The table below lists the gap between filled and empty levels and maximum atomic spin moment of 11 point defects in crystals that contain boron, which I calculated with PBEsol in CP2K.

```
crystal    crystal structure                                     defect  gap between filled and empty levels (eV)  max. spin moment of an atom (μB)
Ga5BAs6                 P3m1          Li interstitial, cell of 49 atoms                                     0.000                             0.288
B6As                    R-3m               As vacancy, cell of 55 atoms                                     0.039                             0.401
BSbO4                    I-4          Li interstitial, cell of 25 atoms                                     0.052                             0.358
TlBS3                 P2_1/c                                   12.5% Si                                     0.062                             0.353
B3P2N                 Cmc2_1                  O-doped, cell of 48 atoms                                     0.129                             0.630
BaInBO3F2              P-62c               In vacancy, cell of 47 atoms                                     0.134                             0.671
Li3BS3                  Pnma                 Ge-doped, cell of 28 atoms                                     0.485                             0.486
LaB2ClO4                 P-1                 Co-doped, cell of 32 atoms                                     0.495                             2.801
LaBN2                    P-1                  C-doped, cell of 24 atoms                                     0.528                             0.635
Ba2MgB2O6               R-3m                                     25% Si                                     0.589                             0.411
NaBF4                   Cmcm  F vacancy (site 1 of 2), cell of 35 atoms                                     1.760                             0.827
```

The F vacancy in NaBF4 has the largest gap between filled and empty levels in the table, 1.760 eV, and the Li interstitial in Ga5BAs6 has the smallest gap between filled and empty levels, 0.000 eV. As a rule in this table, a larger maximum atomic spin moment goes together with a larger gap between filled and empty levels. The In vacancy in BaInBO3F2 and Ba2MgB2O6 with 25% Si go against this. The In vacancy in BaInBO3F2 has the larger maximum atomic spin moment of the two, 0.671 μB compared with 0.411 μB, but its gap between filled and empty levels, 0.134 eV, is smaller than the 0.589 eV of Ba2MgB2O6 with 25% Si. I see the same break in the pattern for the As vacancy in B6As compared with TlBS3 with 12.5% Si. The As vacancy in B6As has a larger maximum atomic spin moment, 0.401 μB to 0.353 μB, while its gap between filled and empty levels (0.039 eV) is smaller than that of TlBS3 with 12.5% Si (0.062 eV).